We calculate the band gaps of 8 crystals of space group C222. We use PBE0 and run the calculations in VASP. The table below shows the results. The geometries are those relaxed with r2SCAN, not with the method used for the values. The formula fixes the mean atomic mass. The calculations do not produce it.

\begin{tabular}{lrr}
\hline
crystal & band gap (eV) & mean atomic mass (u) \\
\hline
ZrHfTi2Se8 & 0.7 & 83.10 \\
WMo2Si6 & 1.1 & 60.47 \\
ZrHfTi2S8 & 1.2 & 51.83 \\
ZrHfTi2O8 & 4.4 & 41.12 \\
Zr2HfTiO8 & 5.3 & 44.73 \\
ZrHf2TiO8 & 5.3 & 52.01 \\
Zr3HfO8 & 6.4 & 48.35 \\
Si2GeO6 & 7.4 & 24.98 \\
\hline
\end{tabular}

- At the top of the band gap scale stands Si2GeO6, with 7.4 eV. At the bottom stands ZrHfTi2Se8, with 0.7 eV.
- The band gap and the mean atomic mass tend to move in opposite directions. A larger band gap usually goes with a lower mean atomic mass.
- An exception is Zr3HfO8 against ZrHfTi2O8: Zr3HfO8 has the larger band gap of the two (6.4 eV against 4.4 eV), yet its mean atomic mass of 48.35 u is higher than that of ZrHfTi2O8 (41.12 u).